Comparison of densities of states near the Fermi level across crystals that contain silicon

For 6 crystals that contain silicon, we calculated the densities of states near the Fermi level with r2SCAN+D3(BJ) in GPAW 26.7.0, and the results are collected below. Structures were not relaxed in these runs but taken from a prior relaxation with PBEsol. Unlike the other columns, the mean atomic mass comes straight from the formula rather than from the calculations.

```
crystal  structure  DOS within 0.2 eV of the Fermi level (states/eV per atom)  mean atomic mass (u)
BaLaSi4       P2/m                                                       0.45                  64.8
BaSrSi4       P2/m                                                       0.23                  56.2
SiGe5C2       P3m1                                                       0.08                  51.9
SrSi2         R-3m                                                       0.16                  47.9
Si2Ge3C       Imm2                                                       0.06                  47.7
SiC      NiAs type                                                       0.09                  20.0
```

The density of states near the Fermi level ranges from 0.06 states/eV per atom for Si2Ge3C up to 0.45 states/eV per atom for BaLaSi4. A higher mean atomic mass tends to go with a higher density of states near the Fermi level, although not in every case. This does not hold for SiGe5C2 and SrSi2. The mean atomic mass of SiGe5C2 is higher (51.9 u against 47.9 u), but its density of states near the Fermi level of 0.08 states/eV per atom is lower than the 0.16 states/eV per atom of SrSi2. Of the crystals in the table, 3 contain carbon. Their mean density of states near the Fermi level is 0.08 states/eV per atom, while that of the others is 0.28 states/eV per atom.